**How crystals of four elements compare in formation energy, bulk modulus and volume per atom**

This table gathers 10 crystals of four elements and gives the formation energy, bulk modulus and volume per atom of each, as PET-MAD-S 1.6 predicts them in UPET 0.3.1.

| crystal | structure | formation energy (eV/atom) | bulk modulus (GPa) | volume per atom (Å³) |
|---|---|---|---|---|
| YSc6AlN8 | Fm-3m | −2.04 | 194.56 | 11.309 |
| Hf2TiVSi8 | Cm | −0.46 | 135.82 | 14.792 |
| ZrTiV2Si4 | Pmmm | −0.35 | 135.04 | 14.437 |
| ZrHf5Ga2N2 | Cm | −1.12 | 128.78 | 16.443 |
| MgZn2C3N6 | C2/m | −0.38 | 111.61 | 10.656 |
| ScTi4TaGa8 | C2/m | −0.47 | 107.85 | 16.292 |
| GaInB2Sb4 | Cm | 0.26 | 62.28 | 24.382 |
| CdHgSeS | P222 | −0.51 | 51.82 | 27.504 |
| Al3GaInSb5 | Imm2 | −0.24 | 48.59 | 30.452 |
| K2SiPbTe4 | C2/m | −0.55 | 27.80 | 33.587 |

Where the bulk modulus is higher, the volume per atom tends to be smaller. The trend does not hold for Hf2TiVSi8 and MgZn2C3N6. The bulk modulus of Hf2TiVSi8 (135.82 GPa) exceeds that of MgZn2C3N6 (111.61 GPa), while the volume per atom of Hf2TiVSi8 (14.792 Å³) is larger than the 10.656 Å³ of MgZn2C3N6. Between K2SiPbTe4, at 27.80 GPa, and YSc6AlN8, at 194.56 GPa, lie the bulk moduli of all the other crystals.